## Crystals with the cubic perovskite structure and their calculated elastic constant C11, elastic constant C12, shear modulus and lattice parameter a

The table below contains 9 crystals with the cubic perovskite structure, together with their elastic constant C11, elastic constant C12, shear modulus and lattice parameter a as calculated in SIESTA with optB88-vdW.

```
crystal  C11 (GPa)  C12 (GPa)  shear modulus (GPa)  a (Å)
KPbCl3          61       6.91                  8.8  5.671
RbHgBr3         57      18.18                 10.7  5.584
KHgCl3          63      19.25                 11.4  5.326
CaTaO3         412      87.46                 68.7  4.010
SrTaO3         391      88.81                 89.7  4.051
GaBiO3         290     112.95                 94.0  3.914
BaTaO3         356      97.12                101.3  4.115
LaGaO3         318     111.49                108.2  3.921
YAlO3          382     118.05                145.4  3.718
```

Crystals with a higher elastic constant C12 tend to have a smaller lattice parameter a. An exception is found in BaTaO3 and CaTaO3: although the elastic constant C12 of BaTaO3 is higher (97.12 GPa against 87.46 GPa), its lattice parameter a is larger than that of CaTaO3 (4.115 Å against 4.010 Å).